## Crystals that contain nickel compared by volume per atom and density of states near the Fermi level

For 8 crystals that contain nickel, the volume per atom and density of states near the Fermi level given here were computed with MS2, using VASP.

| crystal | structure | volume per atom (Å³) | DOS within 0.2 eV of the Fermi level (states/eV per atom) |
|---|---|---|---|
| AlNi | CsCl type | 11.68 | 0.4 |
| Al2Ni | CdI2 type | 13.44 | 0.4 |
| Ni2Pt2Si3Ge | Pm | 13.62 | 0.2 |
| NiCu2Sn | Heusler | 13.14 | 0.4 |
| Ni3Pt | Cu3Au type | 11.67 | 1.1 |
| Ni3P | Cu3Au type | 10.18 | 1.0 |
| In3Ni2 | P-3m1 | 17.26 | 0.3 |
| FeNi | R-3m | 10.88 | 0.9 |

The largest volume per atom in the set belongs to In3Ni2 (17.26 Å³), and the smallest belongs to Ni3P (10.18 Å³). On the whole, the density of states near the Fermi level runs against the volume per atom. Where the volume per atom is larger, the density of states near the Fermi level is usually lower.

Compare Ni3Pt with Ni3P. The former has the larger volume per atom, 11.67 Å³ against 10.18 Å³, but its density of states near the Fermi level is higher, 1.1 states/eV per atom against 1.0 states/eV per atom. With a volume per atom of 11.68 Å³ for AlNi and 11.67 Å³ for Ni3Pt, the two are close in this respect, whereas the density of states near the Fermi level is 0.4 states/eV per atom for AlNi and 1.1 states/eV per atom for Ni3Pt.